Each row of the table is one of 11 crystals of space group I-4m2, and the columns give its electron–phonon coupling constant, longitudinal speed of sound and elastic constant C44. The numbers were calculated in the unnamed plane-wave code with PBEsol.

```
crystal,electron–phonon coupling λ,longitudinal speed of sound (km/s),C44 (GPa)
InAgAu2,0.4,3.37,33.86
InAu2Pd,0.4,3.58,37.32
CuAg2Sn,0.3,3.76,37.46
BaMgAl3,0.3,5.40,46.32
AlCu2Pt,0.3,4.84,79.21
TiCu2Ag,0.4,4.93,83.87
TiMoC,0.4,7.15,93.88
Nb4CN2,0.7,7.82,109.70
ZrHf2TaN4,1.3,6.38,113.55
CoCuRhMo,0.5,6.00,131.57
ZrTi2WC4,0.8,8.29,180.68
```

The highest elastic constant C44 here is that of ZrTi2WC4, 180.68 GPa, and the lowest is that of InAgAu2, 33.86 GPa. As a rule, the longitudinal speed of sound is higher where the elastic constant C44 is higher. This is a tendency, not a strict law. CoCuRhMo and TiMoC are an example where the tendency fails: the elastic constant C44 of CoCuRhMo is higher (131.57 GPa against 93.88 GPa), and still its longitudinal speed of sound, 6.00 km/s, is lower than the 7.15 km/s found for TiMoC. Averaging the elastic constant C44 over the 3 crystals that contain carbon gives 128.09 GPa. The same average over the other crystals gives 70.39 GPa.